# Table of volume per atom and maximum zone-centre phonon frequency without LO shift for crystals of space group Pmm2

This entry gives volume per atom and maximum zone-centre phonon frequency without LO shift for 10 crystals of space group Pmm2. The values come from PET-MAD-S 1.6+D3(BJ) calculations in UPET 0.3.1. The mean atomic mass is given for reference. It follows directly from the formula.

| crystal | volume per atom (Å³) | max. phonon at Γ, no LO shift (cm⁻¹) | mean atomic mass (u) |
|---|---|---|---|
| Cs2Sn2Br3Cl3 | 36.39 | 211.8 | 84.93 |
| Cs2Pb2Br3Cl3 | 38.58 | 232.8 | 102.63 |
| Cs2Cd2Br3Cl3 | 30.89 | 251.6 | 83.67 |
| AlGaIn2Sb4 | 31.49 | 306.9 | 101.67 |
| WMo3Se2S6 | 18.51 | 430.5 | 68.50 |
| Be3HgSe2S2 | 18.01 | 609.4 | 56.21 |
| Zr3HfO8 | 11.14 | 703.1 | 48.35 |
| YSc3Al2N6 | 10.84 | 762.4 | 30.15 |
| B4P3N | 10.08 | 930.9 | 18.77 |
| GaB7P4N4 | 12.66 | 1305.0 | 20.33 |

A higher maximum zone-centre phonon frequency without LO shift mostly goes with a lower mean atomic mass in this table. An example that breaks the trend is Cs2Pb2Br3Cl3, whose maximum zone-centre phonon frequency without LO shift of 232.8 cm⁻¹ is higher than the 211.8 cm⁻¹ of Cs2Sn2Br3Cl3, but whose mean atomic mass of 102.63 u is higher than the 84.93 u of Cs2Sn2Br3Cl3. GaB7P4N4 has the highest maximum zone-centre phonon frequency without LO shift in the table, 1305.0 cm⁻¹. Cs2Sn2Br3Cl3 has the lowest maximum zone-centre phonon frequency without LO shift, 211.8 cm⁻¹.